Density and mean nearest-neighbour distance for crystals that contain palladium

The table lists density and mean nearest-neighbour distance for 9 crystals that contain palladium, calculated with PET-OMat-S in UPET. Mean atomic mass is fixed by the formula and is not a calculated quantity.

| crystal | mean atomic mass (u) | density (g/cm³) | mean nearest-neighbour distance (Å) |
|---|---|---|---|
| Lu3PdPt2Bi3 (Imm2) | 183 | 12.3 | 2.87 |
| PdPt3 (Pmmm) | 173 | 18.5 | 2.80 |
| HfPd (CsCl type) | 142 | 12.9 | 2.88 |
| InNi2Au2Pd2Ge (P3m1) | 114 | 11.8 | 2.61 |
| Co2PdPt (Pmmm) | 105 | 13.0 | 2.64 |
| LiDyPd4 (F-43m) | 99 | 9.2 | 2.82 |
| NiPdGe (P4/nmm) | 79 | 9.5 | 2.42 |
| MnFeCo3Pd3 (Amm2) | 76 | 9.6 | 2.55 |
| Ni6Pd2Si7Ge (Pm) | 52 | 6.6 | 2.33 |

Density ranges from 6.6 g/cm³ for Ni6Pd2Si7Ge to 18.5 g/cm³ for PdPt3. Crystals with a higher mean atomic mass mostly have a higher density as well. Against the tendency: mean atomic mass 183 u for Lu3PdPt2Bi3 and 105 u for Co2PdPt, density 12.3 g/cm³ and 13.0 g/cm³. The density of Lu3PdPt2Bi3 is thus lower despite its higher mean atomic mass. Lu3PdPt2Bi3 is less dense than Co2PdPt although its atoms are heavier. Its volume per atom is 24.646 Å³, against 13.372 Å³ for Co2PdPt. Since density is mean atomic mass divided by volume per atom, this accounts for the difference. Of the crystals listed, 3 contain platinum. Their mean density is 14.6 g/cm³, against 9.9 g/cm³ for the others.